Using MACE with MACE-MPA-0, the Debye temperature, Poisson's ratio, volume per atom and bulk modulus were computed for 8 crystals of three elements. The table below summarises the results.

| crystal | structure | elastic Debye temperature (K) | Poisson's ratio | volume per atom (Å³) | bulk modulus (GPa) |
|---|---|---|---|---|---|
| Mn2TeSe | P4/mmm | 253.8 | 0.26 | 22.1 | 48.1 |
| Cd4S3O | Pm-3m | 284.0 | 0.33 | 19.0 | 83.3 |
| ZrTaGe2 | P4/mmm | 324.5 | 0.30 | 18.9 | 134.5 |
| ZrHf3O8 | C222 | 334.8 | 0.38 | 14.4 | 162.1 |
| Ta2VN3 | P3 | 430.0 | 0.35 | 10.7 | 283.1 |
| Ti3SnO8 | C222 | 499.5 | 0.36 | 12.4 | 170.1 |
| Ca2Cr2O5 | P4/mmm | 507.6 | 0.33 | 12.4 | 129.8 |
| TiWC2 | Pmm2 | 557.1 | 0.32 | 10.5 | 339.2 |

Of the crystals in the table, Mn2TeSe had the largest volume per atom, at 22.1 Å³, and TiWC2 the smallest, at 10.5 Å³. On the whole, where the Debye temperature was higher, the volume per atom was smaller. Compared with Ta2VN3, Ca2Cr2O5 had a higher Debye temperature, 507.6 K against 430.0 K, and yet a larger volume per atom, 12.4 Å³ against 10.7 Å³, contrary to the tendency.